**Surface energy, density of states near the Fermi level and maximum atomic spin moment of films with (11-20) faces that contain copper: calculated values**

Using GPAW and PBEsol, we determined the surface energy, density of states near the Fermi level and maximum atomic spin moment of 6 films with (11-20) faces that contain copper. The table summarizes these results.

| crystal | crystal structure | film | surface energy (J/m²) | DOS within 0.2 eV of the Fermi level (states/eV per atom) | max. spin moment of an atom (μB) |
|---|---|---|---|---|---|
| CrCuSe2(11-20) | R3m | 5.5 Å | 0.6 | 0.44 | 2.9 |
| CoCuPt(11-20) | P3m1 | 5.3 Å | 2.2 | 1.04 | 1.9 |
| CoNiCu(11-20) | P3m1 | 3.7 Å | 2.5 | 1.28 | 1.9 |
| CoCu2(11-20) | CdI2 type | 3.7 Å | 2.2 | 0.91 | 1.9 |
| CoCu(11-20) | R-3m | 8.6 Å | 2.3 | 1.02 | 1.8 |
| Al2CoCu3(11-20) | R-3m | 5.8 Å | 1.4 | 0.74 | 1.2 |

Crystals with a higher surface energy mostly showed a higher density of states near the Fermi level as well. One deviation concerned CoCu(11-20) and CoCuPt(11-20). Although CoCu(11-20) had the higher surface energy, with 2.3 J/m² against 2.2 J/m², its density of states near the Fermi level (1.02 states/eV per atom) was lower than that of CoCuPt(11-20) (1.04 states/eV per atom). Among these crystals, the density of states near the Fermi level was highest for CoNiCu(11-20), with 1.28 states/eV per atom, and lowest for CrCuSe2(11-20), with 0.44 states/eV per atom.